Using MACE with MACE-MPA-0, we computed bulk modulus, elastic constant C33, elastic constant C13 and volume per atom for 7 crystals of three elements. The values follow.

```
crystal   structure  bulk modulus (GPa)  C33 (GPa)  C13 (GPa)  volume per atom (Å³)
ZnSe3C         R-3c                  39       46.6       26.4                  21.6
Cu2PtRh        P3m1                 179      273.8      106.7                  13.7
LaAl3Ag2     P6/mmm                  84      169.9       57.3                  20.0
GaAl3As4       P3m1                  80      155.0       47.2                  23.6
In2PN          P3m1                  82      149.6       53.8                  20.6
LaInPd        P-62m                  65       80.0       55.2                  24.6
Ni2PdPt      P4/mmm                 200      258.1      171.7                  13.3
```

Where the volume per atom is larger, the bulk modulus is usually lower. One case against the tendency is GaAl3As4 versus ZnSe3C: volume per atom 23.6 Å³ against 21.6 Å³, but bulk modulus 80 GPa against 39 GPa, so the bulk modulus of GaAl3As4 is higher. Of all entries, LaInPd has the largest volume per atom, at 24.6 Å³, and Ni2PdPt the smallest, at 13.3 Å³.